Calculated band gaps: crystals that contain lithium

Here 8 crystals that contain lithium are listed with band gaps. These values were calculated in GPAW with rSCAN. The crystal structures had been relaxed beforehand with PBEsol. The column of mean atomic mass needs no calculation. The formula fixes it.

| crystal | structure | band gap (eV) | mean atomic mass (u) |
|---|---|---|---|
| Li4Mg | C2/m | 0.000 | 10.41 |
| LiP2HO6 | R32 | 3.851 | 16.59 |
| Li3Zn | I4/mmm | 0.000 | 21.55 |
| LiCuO | Cmcm | 1.081 | 28.83 |
| Li2GeTeO6 | R3 | 3.838 | 31.01 |
| K3LiI4 | Pm-3m | 4.111 | 78.98 |
| LiIn2CuTe4 | I-4 | 1.033 | 101.32 |
| LiLu2Pt | Heusler | 0.000 | 137.99 |

The mean band gap is 2.923 eV for crystals that contain oxygen. There are 3 of them. The remaining crystals average 1.029 eV. The mean atomic mass does not follow the band gap in any clear way here.